### Table of surface energy, mean nearest-neighbour distance and density of states near the Fermi level for films that contain tantalum

The table below gives the surface energy, mean nearest-neighbour distance and density of states near the Fermi level for 14 films that contain tantalum, all of them calculated with PBEsol in Quantum ESPRESSO.

| crystal | crystal structure | film | surface energy (J/m²) | mean nearest-neighbour distance (Å) | DOS within 0.2 eV of the Fermi level (states/eV per atom) |
|---|---|---|---|---|---|
| TiTaC2(110) | P4/mmm | 8.8 Å | 1.78 | 2.12 | 0.2 |
| TaNbC2(100) | C2/m | 11.1 Å | 1.78 | 2.16 | 0.3 |
| TaNb2C3(010) | Immm | 6.7 Å | 1.76 | 2.15 | 0.4 |
| TaNiB2(001) | Pnma | 12.2 Å | 3.35 | 1.98 | 0.5 |
| TaNbN2(11-20) | P-6m2 | 7.4 Å | 2.92 | 2.09 | 0.5 |
| TaP(11-20) | WC type | 6.6 Å | 2.82 | 2.46 | 0.5 |
| TaAlRu2(110) | Heusler | 8.7 Å | 2.96 | 2.57 | 0.6 |
| Ta3Si4Ge2(001) | C222 | 13.2 Å | 2.63 | 2.56 | 0.6 |
| TaNiSi(110) | half-Heusler | 6.0 Å | 2.19 | 2.37 | 0.6 |
| TaW3(010) | Cmmm | 6.8 Å | 3.47 | 2.71 | 0.9 |
| TaNbW2Mo2(010) | Amm2 | 6.8 Å | 3.18 | 2.71 | 0.9 |
| Ta2Mo5(101) | I4/mmm | 9.4 Å | 3.73 | 2.62 | 1.0 |
| HfTa3(010) | Cmmm | 7.1 Å | 2.29 | 2.82 | 1.6 |
| Ta2V(110) | I4/mmm | 4.5 Å | 2.61 | 2.51 | 1.6 |

As a rule, though not without exception, a crystal with a larger mean nearest-neighbour distance also has a higher density of states near the Fermi level here. I find a departure from this tendency in TaNbC2(100) and TaNiB2(001). The mean nearest-neighbour distance is 2.16 Å for TaNbC2(100) and 1.98 Å for TaNiB2(001), so it is larger for TaNbC2(100), yet the density of states near the Fermi level of TaNbC2(100), 0.3 states/eV per atom, is lower than the 0.5 states/eV per atom of TaNiB2(001). Of the crystals in the table, HfTa3(010) has the largest mean nearest-neighbour distance, 2.82 Å, and TaNiB2(001) has the smallest, 1.98 Å.